### Calculated effective electron mass and effective hole mass for crystals that contain barium

This memo covers 11 crystals that contain barium. For each one the table gives the effective electron mass and effective hole mass, calculated with rev-vdW-DF2 in CP2K.

| crystal | electron mass (mₑ) | hole mass (mₑ) |
|---|---|---|
| BaGeCl4 (P4/nmm) | 0.52 | 1.75 |
| BaLiBi (P-6m2) | 0.07 | 0.08 |
| K3BaSe2Br (P4/mmm) | 0.30 | 0.48 |
| BaMg2Sb2 (P-3m1) | 0.28 | 0.19 |
| BaLiSb (P-6m2) | 0.13 | 0.15 |
| BaYSe2F (P4/mmm) | 0.31 | 0.41 |
| BaZn2P2 (P-3m1) | 0.13 | 0.18 |
| BaCdTeO (Cmcm) | 0.15 | 0.33 |
| Ba2Bi2Se5 (P-3m1) | 0.21 | 0.51 |
| BaTiO3 (P4mm) | 0.61 | 1.17 |
| BaGeBr4 (P4/nmm) | 0.44 | 0.88 |

Sorting the table by effective hole mass puts most crystals in a similar order by effective electron mass, so a larger effective hole mass usually means a larger effective electron mass. I find that Ba2Bi2Se5 and BaYSe2F break the tendency. Ba2Bi2Se5 has the larger effective hole mass (0.51 mₑ to 0.41 mₑ), while its effective electron mass, 0.21 mₑ, is smaller than that of BaYSe2F, 0.31 mₑ. I find the largest effective hole mass for BaGeCl4, 1.75 mₑ, and the smallest effective hole mass for BaLiBi, 0.08 mₑ.

I cannot judge from these calculations whether each of these crystals can be made. Some exist only as calculated structures on paper.